Results for films that contain gallium: surface energy and electron affinity

We calculated the surface energy and electron affinity of 16 films that contain gallium with PBEsol as implemented in the unnamed plane-wave code, and the values are collected in the table.

| crystal | crystal structure | film | surface energy (J/m²) | electron affinity (eV) |
|---|---|---|---|---|
| AlGa3In2N6(10-10) | P31m | 14.8 Å | 1.587 | 4.24 |
| ScGaO3(11-20) | R3c | 7.7 Å | 1.368 | 3.86 |
| Al2Ga3SbP4(11-20) | R3m | 7.9 Å | 0.729 | 4.28 |
| GaAl3As4(11-20) | P-3m1 | 5.6 Å | 0.696 | 5.08 |
| Ga2InAs3(100) | Imm2 | 6.1 Å | 0.660 | 4.72 |
| Al2GaIn2As5(11-20) | R3m | 8.3 Å | 0.613 | 4.07 |
| SrAlGaSe4(101) | P4/nbm | 9.6 Å | 0.612 | 3.79 |
| Al2Ga3Sb4As(100) | Imm2 | 8.6 Å | 0.586 | 4.21 |
| AlGaInAs3(10-10) | P6_3mc | 7.1 Å | 0.542 | 4.04 |
| GaInAsP(010) | Cm | 4.1 Å | 0.535 | 3.68 |
| GaBSb2(11-20) | R3m | 8.0 Å | 0.523 | 4.39 |
| GaSb(11-20) | wurtzite | 8.6 Å | 0.483 | 3.90 |
| AlGa2BAs4(11-20) | P3m1 | 9.6 Å | 0.455 | 4.18 |
| GaInAs2(11-20) | P3m1 | 4.1 Å | 0.440 | 3.70 |
| AlGaBi2(11-20) | P3m1 | 6.7 Å | 0.392 | 4.41 |
| Ga2In2Te5S(010) | Cm | 8.3 Å | 0.290 | 4.11 |

The electron affinity was largest for GaAl3As4(11-20) (5.08 eV) and smallest for GaInAsP(010) (3.68 eV). In this set of crystals, the surface energy varied without any apparent dependence on the electron affinity. A similar electron affinity did not imply a similar surface energy: ScGaO3(11-20) (3.86 eV) and GaSb(11-20) (3.90 eV) had values of surface energy of 1.368 J/m² and 0.483 J/m², respectively.